### Crystals of four elements: calculated effective electron mass, formation energy and minimum direct gap

The table lists the effective electron mass, formation energy and minimum direct gap of 10 crystals of four elements. All values were calculated with PBEsol in Quantum ESPRESSO.

| crystal | structure | electron mass (mₑ) | formation energy (eV/atom) | minimum direct gap (eV) |
|---|---|---|---|---|
| YSc2Al2N5 | R-3m | 0.298 | −1.63 | 1.3 |
| Na2HgSiO4 | C222_1 | 0.462 | −1.84 | 1.7 |
| AlInBN3 | Cm | 0.311 | −0.69 | 1.7 |
| LiAg3H4F8 | R-3m | 0.599 | −1.53 | 1.8 |
| Al2GaInO6 | P-6m2 | 0.268 | −2.08 | 2.1 |
| Ba2CaTi3O9 | Cmm2 | 0.612 | −3.22 | 2.2 |
| Y2ScAg3O6 | C2/m | 0.600 | −2.31 | 2.5 |
| KSc2AgO4 | C2/m | 0.538 | −2.52 | 2.8 |
| ScCuSi2O6 | C2/c | 0.784 | −2.59 | 2.9 |
| Li4TaAlO6 | Amm2 | 1.388 | −2.52 | 3.7 |

Crystals with a larger minimum direct gap mostly have a larger effective electron mass as well. There are exceptions. Al2GaInO6 does not fit the pattern when set beside Na2HgSiO4. Its minimum direct gap is larger (2.1 eV against 1.7 eV). Its effective electron mass is smaller (0.268 mₑ against 0.462 mₑ). At the top of the range in effective electron mass stands Li4TaAlO6, with 1.388 mₑ. At the bottom stands Al2GaInO6, with 0.268 mₑ. These calculations do not show whether all of these crystals can be made. Some exist only on paper.